Mean nearest-neighbour distance, effective hole mass and effective electron mass of crystals that contain sulfur

Calculations with PW91 in SIESTA gave the mean nearest-neighbour distance, effective hole mass and effective electron mass of 11 crystals that contain sulfur shown in the table. The mean atomic mass is not a calculated result. It follows from the chemical formula.

| crystal | structure | mean nearest-neighbour distance (Å) | hole mass (mₑ) | mean atomic mass (u) | electron mass (mₑ) |
|---|---|---|---|---|---|
| Cd7SeS6 | R3m | 2.582 | 0.390 | 75.6 | 0.11 |
| Cs2S3 | Cmc2_1 | 2.664 | 3.394 | 72.4 | 0.68 |
| MgCd3Se2S2 | Cm | 2.570 | 0.304 | 72.9 | 0.13 |
| Zn4HgS5 | R3m | 2.386 | 0.481 | 62.2 | 0.14 |
| Zn4CdS5 | R3m | 2.367 | 0.544 | 53.4 | 0.16 |
| ZnH2SO5 | P-1 | 1.408 | 2.268 | 19.9 | 0.49 |
| CdZnS2 | P3m1 | 2.424 | 0.404 | 60.5 | 0.15 |
| Pb6SeS5 | P-6m2 | 2.945 | 0.302 | 123.5 | 0.27 |
| Rb2K2Se3S3 | Cm | 2.716 | 2.190 | 58.2 | 0.53 |
| Mg4CdS5 | R3m | 2.490 | 0.634 | 37.0 | 0.24 |
| CdS | P6_3mc | 2.575 | 0.314 | 72.2 | 0.12 |

Effective electron mass and effective hole mass tend to rise together across the table. Pb6SeS5 departs from the tendency relative to Zn4HgS5: effective electron mass 0.27 mₑ against 0.14 mₑ, effective hole mass 0.302 mₑ against 0.481 mₑ. Its effective hole mass is thus smaller although its effective electron mass is larger. A further exception is MgCd3Se2S2, which has the larger effective electron mass (0.13 mₑ against 0.11 mₑ for Cd7SeS6), yet its effective hole mass is smaller than that of Cd7SeS6 (0.304 mₑ against 0.390 mₑ). Effective electron mass: maximum 0.68 mₑ for Cs2S3, minimum 0.11 mₑ for Cd7SeS6.